The values in the table were not taken from experiment but calculated with r2SCAN+rVV10 in the unnamed code: they gave the lattice parameter a, density and lattice parameter b of 12 crystals of space group P2/m that contain tellurium. Unlike the other columns, the mean atomic mass was not calculated but taken from the chemical formula.

| crystal | mean atomic mass (u) | a (Å) | density (g/cm³) | b (Å) |
|---|---|---|---|---|
| PtWTe4 | 148.22 | 5.9214 | 9.4 | 3.769 |
| TaPtTe4 | 147.74 | 6.1962 | 8.9 | 3.879 |
| Bi4Te4SeS | 145.74 | 7.4142 | 7.5 | 4.280 |
| TaSnTe4 | 135.01 | 6.5614 | 7.3 | 3.816 |
| HfPdTe4 | 132.55 | 6.3195 | 7.7 | 4.017 |
| TaMoTe4 | 131.22 | 6.2756 | 8.2 | 3.620 |
| ZrTaTe4 | 130.43 | 6.6353 | 7.5 | 3.824 |
| VSnTe4 | 113.34 | 6.2888 | 6.5 | 3.811 |
| Sb4Te4SeS | 110.85 | 7.2390 | 6.0 | 4.176 |
| Sb2TeSeS | 96.43 | 7.0440 | 5.7 | 4.072 |
| As4Te4SeS | 92.11 | 6.8032 | 5.9 | 3.927 |
| Al2Si2TeS | 44.97 | 6.6234 | 3.1 | 3.860 |

When the crystals were compared by lattice parameter b and by lattice parameter a, a larger lattice parameter b was mostly matched by a larger lattice parameter a. This did not hold for TaPtTe4 and TaSnTe4. Although the lattice parameter b was larger for TaPtTe4 (3.879 Å) than for TaSnTe4 (3.816 Å), the lattice parameter a of TaPtTe4 (6.1962 Å) was smaller than that of TaSnTe4 (6.5614 Å). Averaged over the 4 crystals that contain selenium, the lattice parameter a was 7.1251 Å. The remaining crystals averaged 6.3527 Å. At one end of the range stood Bi4Te4SeS, with a lattice parameter a of 7.4142 Å, the largest lattice parameter a in the table. At the other end stood PtWTe4, with 5.9214 Å. The values As4Te4SeS 6.8032 Å, Sb4Te4SeS 7.2390 Å, Bi4Te4SeS 7.4142 Å showed the lattice parameter a rising at each step as one element was taken further down its group.

Calculations of this kind did not show whether all of these crystals can be made, and some of them exist only on paper.